### Calculated lattice parameter c and longitudinal speed of sound for crystals of space group P-3m1 that contain thallium

For 7 crystals of space group P-3m1 that contain thallium, the lattice parameter c and longitudinal speed of sound were calculated with PBEsol. The calculations were done in VASP 6.6.1. The table shows the results.

```
crystal   c (Å)  longitudinal speed of sound (km/s)
KTlCl2     7.66                               2.731
Ca3Tl2Cd   6.59                               3.195
KTlBr2     7.95                               2.393
Y3Mg2Tl    6.48                               4.026
KTlI2      8.39                               2.132
Y3MgTl2    6.51                               3.643
Y3Zn2Tl    6.27                               4.004
```

- The highest longitudinal speed of sound in the table belongs to Y3Mg2Tl (4.026 km/s). The lowest longitudinal speed of sound belongs to KTlI2 (2.132 km/s).
- In most cases, a higher longitudinal speed of sound goes with a smaller lattice parameter c.
- Comparing Y3Mg2Tl and Y3Zn2Tl shows an exception. The longitudinal speed of sound is higher for Y3Mg2Tl (4.026 km/s) than for Y3Zn2Tl (4.004 km/s). The lattice parameter c, however, is larger for Y3Mg2Tl (6.48 Å) than for Y3Zn2Tl (6.27 Å).
- A mean longitudinal speed of sound of 2.419 km/s is found for the 3 crystals that contain potassium. The remaining crystals give a mean of 3.717 km/s.
- In the series KTlCl2 2.731 km/s, KTlBr2 2.393 km/s, KTlI2 2.132 km/s, one element is replaced by the next one down its group. Each step decreases the longitudinal speed of sound.